Calculated density and minimum optical phonon frequency for crystals that contain antimony

Each row of the table is one of 16 crystals that contain antimony, and the columns give the density and minimum optical phonon frequency. All values come from calculations with PBEsol, run in VASP.

| crystal | structure | density (g/cm³) | min. optical phonon at Γ (cm⁻¹) |
|---|---|---|---|
| KLi2Sb | Heusler | 3.204 | 123.32 |
| MgSiSb2 | I-42d | 4.095 | 42.87 |
| AlIn3Sb3N | R3m | 5.760 | 34.40 |
| Ga3SbP2 | P3m1 | 4.779 | 49.21 |
| GaIn4Sb2P3 | R3m | 5.162 | 26.01 |
| Al2Ga2Sb3N | P-4m2 | 5.018 | -25.58 |
| Al2BSbP2 | P3m1 | 3.479 | 78.71 |
| GaBSbP | Pmm2 | 5.206 | 98.54 |
| Al4InSb5 | R3m | 4.551 | 29.81 |
| IrSbTe | Pca2_1 | 11.170 | 90.47 |
| In5SbAs2P2 | Imm2 | 5.334 | 33.69 |
| CsMgSb | P4/nmm | 4.356 | 52.22 |
| Ga4Sb3As | I-42m | 5.524 | 55.63 |
| NiSbS | P2_13 | 7.025 | 90.96 |
| ScPtSb | half-Heusler | 9.553 | 158.01 |
| AlSb2As2N | I-4m2 | 5.136 | -121.40 |

ScPtSb has the highest minimum optical phonon frequency in this set, 158.01 cm⁻¹, while AlSb2As2N has the lowest, -121.40 cm⁻¹. Comparing the minimum optical phonon frequency with the density across the table, no clear pattern appears. If the table is split into the 3 crystals that contain nitrogen and the rest, the mean minimum optical phonon frequency is -37.53 cm⁻¹ for the first group and 71.50 cm⁻¹ for the second.

The table follows the common convention of listing imaginary phonon frequencies as negative numbers. Any structure with one of these is not stable in its present form.